## The maximum zone-centre phonon frequency without LO shift and transverse speed of sound of crystals of space group P4/mmm that contain iridium

We computed the maximum zone-centre phonon frequency without LO shift and transverse speed of sound of 7 crystals of space group P4/mmm that contain iridium at the MACE-MPA-0 level in MACE 0.3.16, and the table gathers the values.

| crystal | max. phonon at Γ, no LO shift (cm⁻¹) | transverse speed of sound (km/s) |
|---|---|---|
| PtIrW6 | 116 | 1.8 |
| NiIrSi4 | 362 | 2.4 |
| AlInIr6 | 243 | 2.4 |
| PdIr | 185 | 2.6 |
| TaIr2Mo | 197 | 2.8 |
| Al6RhIr5 | 402 | 3.0 |
| IrRu | 139 | 3.8 |

Knowing the transverse speed of sound of a crystal in this set says little about its maximum zone-centre phonon frequency without LO shift. IrRu has the highest transverse speed of sound in the table, at 3.8 km/s, and PtIrW6 has the lowest transverse speed of sound, at 1.8 km/s.